Films that contain silicon: surface energy and mean nearest-neighbour distance

For 10 films that contain silicon, the surface energy and mean nearest-neighbour distance were calculated with SevenNet-0 using SevenNet. The results are given in the table.

| crystal | crystal structure | film | surface energy (J/m²) | mean nearest-neighbour distance (Å) |
|---|---|---|---|---|
| HfSi(100) | Pnma | 6.8 Å | 2.33 | 2.5636 |
| ZrTiSi2(010) | Pmc2_1 | 5.1 Å | 1.93 | 2.5143 |
| NiSi(100) | Pnma | 5.1 Å | 1.67 | 2.3236 |
| Ti2CoNi2Si4(11-20) | P3m1 | 7.7 Å | 1.47 | 2.3278 |
| Fe2SiGe(001) | P2_1 | 4.6 Å | 1.28 | 2.3543 |
| TiSiGe(100) | C2/c | 10.6 Å | 1.01 | 2.6010 |
| CoNiSi4(11-20) | R-3m | 5.6 Å | 0.99 | 2.2794 |
| NiPdSi2(100) | Pmn2_1 | 6.8 Å | 0.99 | 2.3269 |
| Zn2SiO4(110) | I-42d | 9.9 Å | 0.82 | 1.7254 |
| SiGeC(010) | C2/m | 3.4 Å | 0.52 | 1.7169 |

The surface energy ranges from 0.52 J/m² for SiGeC(010) to 2.33 J/m² for HfSi(100). For most pairs of crystals in the table, the one with the larger mean nearest-neighbour distance also has the higher surface energy. One deviation concerns TiSiGe(100) and NiSi(100): with 2.6010 Å against 2.3236 Å, TiSiGe(100) has the larger mean nearest-neighbour distance, yet its surface energy, 1.01 J/m², is lower than the 1.67 J/m² of NiSi(100). A mean surface energy of 0.94 J/m² is found for the 3 crystals that contain germanium, and one of 1.46 J/m² for the rest.